Selected films that contain lead and their calculated mean nearest-neighbour distance and density of states near the Fermi level

This table gives calculated values of the mean nearest-neighbour distance and density of states near the Fermi level for 6 films that contain lead. The calculations used LDA and were carried out in GPAW.

```
crystal          crystal structure                     film  mean nearest-neighbour distance (Å)  DOS within 0.2 eV of the Fermi level (states/eV per atom)
Pt4Si2GePb(100)                  –   7 Å, Pb at the surface                                 2.42                                                      0.389
Tl3CdPb2(11-20)                  –  10 Å, Cd at the surface                                 3.16                                                      0.593
TlPb(11-20)                   R-3m                    6.9 Å                                 3.19                                                      0.542
Tl3SnPb2(11-20)                  –  10 Å, Sn at the surface                                 3.22                                                      0.442
InTl3Pb2(11-20)                  –  10 Å, In at the surface                                 3.22                                                      0.501
BaPb3(0001)                   R-3m                   14.2 Å                                 3.32                                                      0.445
```

The values given here reveal no systematic dependence of the mean nearest-neighbour distance on the density of states near the Fermi level. The highest density of states near the Fermi level in the table belongs to Tl3CdPb2(11-20), with 0.593 states/eV per atom. The lowest density of states near the Fermi level is that of Pt4Si2GePb(100), with 0.389 states/eV per atom.